We ran HSE03 calculations in VASP for 10 films with (11-20) faces, and the table gives their minimum direct gap, electron affinity and ionisation energy. Before these calculations, the structures were relaxed with r2SCAN.

```
crystal,crystal structure,film,minimum direct gap (eV),electron affinity (eV),ionisation energy (eV)
GeC5(11-20),P3m1,8.3 Å,1.36,4.17,5.158
ZnHgTeSe(11-20),P3m1,6.5 Å,1.95,3.97,5.927
Ge4SnTe4Se(11-20),R3m,4.2 Å,1.22,3.90,5.060
Hg2TeSe(11-20),R3m,4.6 Å,1.72,3.82,5.543
AlGaIn3P5(11-20),R3m,8.1 Å,2.17,3.79,5.695
InSb(11-20),wurtzite,9.2 Å,1.47,3.59,5.056
Cd2HgTeS2(11-20),P3m1,4.3 Å,2.48,3.53,6.010
Cd2PCl(11-20),P3m1,4.3 Å,2.88,3.49,5.983
SnPb4Te3S2(11-20),R-3m,4.4 Å,1.68,3.37,5.013
MgZnO2(11-20),R3m,4.8 Å,3.31,3.07,6.375
```

The minimum direct gap ranges from 1.22 eV for Ge4SnTe4Se(11-20) up to 3.31 eV for MgZnO2(11-20). In most pairs, the crystal with the higher ionisation energy also has the larger minimum direct gap. GeC5(11-20) and SnPb4Te3S2(11-20) go against this. The ionisation energy is 5.158 eV for GeC5(11-20) and 5.013 eV for SnPb4Te3S2(11-20), while the minimum direct gap is 1.36 eV for GeC5(11-20) and 1.68 eV for SnPb4Te3S2(11-20), so GeC5(11-20) has the smaller minimum direct gap despite its higher ionisation energy.